The table below lists the mean nearest-neighbour distance, net spin moment per atom and density of states near the Fermi level of 7 films that contain oxygen, which I calculated with r2SCAN in VASP.

<table>
<tr><th>crystal</th><th>crystal structure</th><th>film</th><th>mean nearest-neighbour distance (Å)</th><th>net moment per atom (μB)</th><th>DOS within 0.2 eV of the Fermi level (states/eV per atom)</th></tr>
<tr><td>CrO2(100)</td><td>P4_2/mnm</td><td>4.4 Å</td><td>1.8010</td><td>0.7</td><td>0.201</td></tr>
<tr><td>VO2(100)</td><td>P4_2/mnm</td><td>6.8 Å</td><td>1.8319</td><td>0.3</td><td>0.360</td></tr>
<tr><td>CoPtO2(11-20)</td><td>R-3m</td><td>4.2 Å</td><td>1.8827</td><td>0.3</td><td>0.519</td></tr>
<tr><td>NbCrO4(100)</td><td>I-4m2</td><td>5.8 Å</td><td>1.8930</td><td>0.5</td><td>0.088</td></tr>
<tr><td>Sr2CrO4(001)</td><td>I4/mmm</td><td>18.8 Å</td><td>2.1040</td><td>0.3</td><td>0.440</td></tr>
<tr><td>Sr2VO4(001)</td><td>I4/mmm</td><td>18.9 Å</td><td>2.1099</td><td>0.1</td><td>0.322</td></tr>
<tr><td>Mo3Se2O4(111)</td><td>–</td><td>8 Å, Se at the surface</td><td>2.2100</td><td>0.2</td><td>0.530</td></tr>
</table>

The smallest net spin moment per atom in this set is that of Sr2VO4(001) (0.1 μB), and the largest is that of CrO2(100) (0.7 μB). There is a general tendency for the net spin moment per atom to be smaller when the mean nearest-neighbour distance is larger. For NbCrO4(100) and VO2(100), the trend is reversed: NbCrO4(100) has the larger mean nearest-neighbour distance of the two (1.8930 Å and 1.8319 Å), but the net spin moment per atom of NbCrO4(100) (0.5 μB) is larger than that of VO2(100) (0.3 μB). The mean net spin moment per atom is 0.5 μB among the 3 crystals that contain chromium and 0.2 μB among the others.